This table gives computed band gap and electronic permittivity for 6 crystals that contain tellurium. The calculations used EV93 as implemented in VASP. All structures had been relaxed with r2SCAN before these calculations. The mean atomic mass is not a computed result. It follows directly from the chemical formula.

| crystal | structure | band gap (eV) | mean atomic mass (u) | electronic relative permittivity |
|---|---|---|---|---|
| Tl2TeS4 | I4/m | 1.21 | 95 | 8.6 |
| Zn2AlCuTe4 | I-42m | 1.58 | 91 | 8.4 |
| MgZnAlCuTe4 | I-4 | 1.78 | 86 | 7.5 |
| InTlTeS4 | I-4 | 1.36 | 82 | 7.6 |
| Mg2AlCuTe4 | I-42m | 1.87 | 81 | 6.7 |
| In2TeS4 | I4/m | 1.94 | 69 | 6.7 |

In most cases, the crystals with a higher mean atomic mass also have a higher electronic permittivity. The trend does not hold for MgZnAlCuTe4 and InTlTeS4. MgZnAlCuTe4 has a mean atomic mass of 86 u, which is higher than the 82 u of InTlTeS4. Its electronic permittivity of 7.5 is still lower than the 7.6 of InTlTeS4.